Here are 7 films that contain copper with their density of states near the Fermi level and net spin moment per atom, all calculated with WC in SIESTA. The geometries are those relaxed with PBEsol, a separate step with another method.

```
crystal,crystal structure,film,DOS within 0.2 eV of the Fermi level (states/eV per atom),net moment per atom (μB)
CoNi2Cu(110),Pmm2,4.0 Å,1.218,0.8
NiCu(110),C2/m,7.1 Å,1.212,0.2
CoCu(11-20),WC type,6.1 Å,1.123,0.9
AlCoCu(110),I4mm,4.0 Å,0.935,0.4
CoCu4(100),C2/m,11.0 Å,0.823,0.3
Co3Cu2Si4(110),–,"11 Å, Cu at the surface",0.544,0.1
MnCu2Sn(001),Cmcm,8.6 Å,0.459,1.0
```

The net spin moment per atom is largest for MnCu2Sn(001), at 1.0 μB, and smallest for Co3Cu2Si4(110), at 0.1 μB. Between the net spin moment per atom and the density of states near the Fermi level, this table shows no clear relation.